### Table of net spin moment per atom and mean nearest-neighbour distance for crystals of three elements

This table holds calculated net spin moment per atom and mean nearest-neighbour distance for 12 crystals of three elements. The method is PBEsol, and the program is the unnamed code. The column with the mean atomic mass needs no calculation. The formula fixes it.

```
crystal    structure  net moment per atom (μB)  mean atomic mass (u)  mean nearest-neighbour distance (Å)
MgVO2           C2/m                     0.000                  26.8                                2.061
Al3Co8Si5         P1                     0.171                  43.3                                2.295
HfVO4         Pmc2_1                     0.166                  48.9                                1.864
VWO4          P2_1/m                     0.205                  49.8                                1.918
Fe2Co3Ni        Pmm2                     1.738                  57.9                                2.460
CoPtCl6          R-3                     0.375                  58.3                                2.348
CoRu2Sn        Pm-3m                     0.704                  94.9                                2.591
FeNiPt2       P4/mmm                     1.176                 126.2                                2.633
Al2NiPt5      I4/mmm                     0.061                 136.0                                2.694
SrVBi2        I4/mmm                     0.726                 139.1                                3.076
Eu6InCd        P-6m2                     5.547                 142.4                                3.430
CrPdPt3           Cm                     0.284                 148.7                                2.693
```

The mean nearest-neighbour distance ranges from 1.864 Å for HfVO4 up to 3.430 Å for Eu6InCd. Crystals with a larger mean nearest-neighbour distance mostly have a higher mean atomic mass too. HfVO4 and MgVO2 are one counterexample. The mean nearest-neighbour distance of MgVO2 (2.061 Å) is larger than that of HfVO4 (1.864 Å), but the mean atomic mass of MgVO2 (26.8 u) is lower than that of HfVO4 (48.9 u).